## Calculated volume per atom, density and maximum zone-centre phonon frequency without LO shift of crystals that contain calcium

The table lists the volume per atom, density and maximum zone-centre phonon frequency without LO shift of 11 crystals that contain calcium, calculated with PBE+D3(BJ) in Quantum ESPRESSO 7.5. Unlike the other columns, the mean atomic mass requires no calculation beyond the formula.

| crystal | structure | volume per atom (Å³) | mean atomic mass (u) | density (g/cm³) | max. phonon at Γ, no LO shift (cm⁻¹) |
|---|---|---|---|---|---|
| CaMgH4O4 | C2/m | 9.315 | 13.24 | 2.4 | 3818 |
| CaH2O2 | P-3m1 | 10.641 | 14.82 | 2.3 | 3801 |
| CaO2 | I4/mmm | 12.152 | 24.03 | 3.3 | 891 |
| CaF2 | fluorite | 13.615 | 26.02 | 3.2 | 318 |
| Ca2NF | P-3m1 | 15.407 | 28.29 | 3.0 | 523 |
| Ca2H2BrCl | P4mm | 17.503 | 32.92 | 3.1 | 1031 |
| CaBiS2F | P4/nmm | 21.124 | 66.44 | 5.2 | 387 |
| CaZnCl4 | P2/m | 24.411 | 41.21 | 2.8 | 285 |
| CaSe2 | I4/mmm | 25.131 | 66.01 | 4.4 | 250 |
| CaSe | rock salt | 25.268 | 59.52 | 3.9 | 187 |
| RbCaBr3 | cubic perovskite | 35.938 | 73.05 | 3.4 | 214 |

No crystal in the table exceeds CaMgH4O4 in maximum zone-centre phonon frequency without LO shift (3818 cm⁻¹), and none falls below CaSe (187 cm⁻¹). Crystals with a larger volume per atom tend to have a lower maximum zone-centre phonon frequency without LO shift. Counter to this, Ca2H2BrCl combines a larger volume per atom than CaF2 (17.503 Å³ against 13.615 Å³) with a higher maximum zone-centre phonon frequency without LO shift (1031 cm⁻¹ against 318 cm⁻¹). Averaged over the 3 crystals that contain hydrogen, the maximum zone-centre phonon frequency without LO shift is 2883 cm⁻¹. The average over the others is 382 cm⁻¹.